The table below lists the surface energy, mean nearest-neighbour distance and electron affinity of 16 films that contain indium, calculated with r2SCAN in VASP.

| crystal | crystal structure | film | surface energy (J/m²) | mean nearest-neighbour distance (Å) | electron affinity (eV) |
|---|---|---|---|---|---|
| YScInN3(100) | C2/m | 9.8 Å | 2.4 | 2.159 | 2.2 |
| AlGaIn4N6(010) | Cm | 5.1 Å | 1.7 | 1.982 | 4.4 |
| TaInO4(001) | P2/c | 7.8 Å | 1.6 | 1.936 | 3.7 |
| YSc2In3N6(100) | C2/m | 20.9 Å | 1.3 | 2.279 | 2.6 |
| ScInN2(010) | Pmmn | 6.9 Å | 1.1 | 2.252 | 2.6 |
| In2O3(001) | C2/m | 13.2 Å | 1.0 | 2.127 | 5.4 |
| Ga4InP5(010) | Cm | 5.8 Å | 0.9 | 2.352 | 4.8 |
| Al2InSb3(010) | Imm2 | 13.5 Å | 0.6 | 2.690 | 4.1 |
| In3As2P(100) | Imm2 | 4.3 Å | 0.5 | 2.533 | 3.5 |
| Al2InSb2As(010) | Cm | 4.4 Å | 0.5 | 2.519 | 3.7 |
| Al3InBAs5(11-20) | R3m | 3.9 Å | 0.5 | 2.295 | 3.7 |
| Al2GaInSb4(010) | Cm | 4.4 Å | 0.5 | 2.640 | 3.7 |
| InCuSeS(010) | Cc | 11.9 Å | 0.4 | 2.351 | 4.4 |
| GaInAs2(11-20) | P3m1 | 4.1 Å | 0.4 | 2.446 | 3.6 |
| InSb(110) | zinc blende | 9.2 Å | 0.4 | 2.826 | 3.8 |
| InI(001) | Cmcm | 11.7 Å | 0.2 | 3.190 | 3.4 |

In most cases, the crystals with the larger mean nearest-neighbour distance showed the lower surface energy. An exception to this was found in Al2InSb3(010) compared with InCuSeS(010): 2.690 Å against 2.351 Å for the mean nearest-neighbour distance, which is larger for Al2InSb3(010), but 0.6 J/m² against 0.4 J/m² for the surface energy, which is higher for Al2InSb3(010).